Each of the 6 films with (10-10) faces below appears with its density of states near the Fermi level and maximum atomic spin moment. The values come from calculations with r2SCAN in VASP 6.6.1. The crystal structures rest on a relaxation with PBEsol, carried out before the present calculations.

```
crystal        crystal structure                    film  DOS within 0.2 eV of the Fermi level (states/eV per atom)  max. spin moment of an atom (μB)
MnPdGe(10-10)              P-62m                  10.2 Å                                                       0.35                              3.96
FeGe(10-10)                    –  7 Å, Ge at the surface                                                       0.58                              2.55
MnBi(10-10)            NiAs type                   3.7 Å                                                       0.42                              3.85
InNi3(10-10)            P6_3/mmc                  13.7 Å                                                       0.86                              0.61
Mn3Ga(10-10)            P6_3/mmc                   8.8 Å                                                       0.78                              3.44
CrTe(10-10)            NiAs type                   3.5 Å                                                       0.33                              3.94
```

The density of states near the Fermi level ranges from 0.33 states/eV per atom for CrTe(10-10) to 0.86 states/eV per atom for InNi3(10-10). The density of states near the Fermi level and the maximum atomic spin moment mostly move in opposite directions in this table. One exception involves MnPdGe(10-10) and CrTe(10-10). Although MnPdGe(10-10) has the higher density of states near the Fermi level, with 0.35 states/eV per atom against 0.33 states/eV per atom, its maximum atomic spin moment of 3.96 μB is larger than that of CrTe(10-10), 3.94 μB.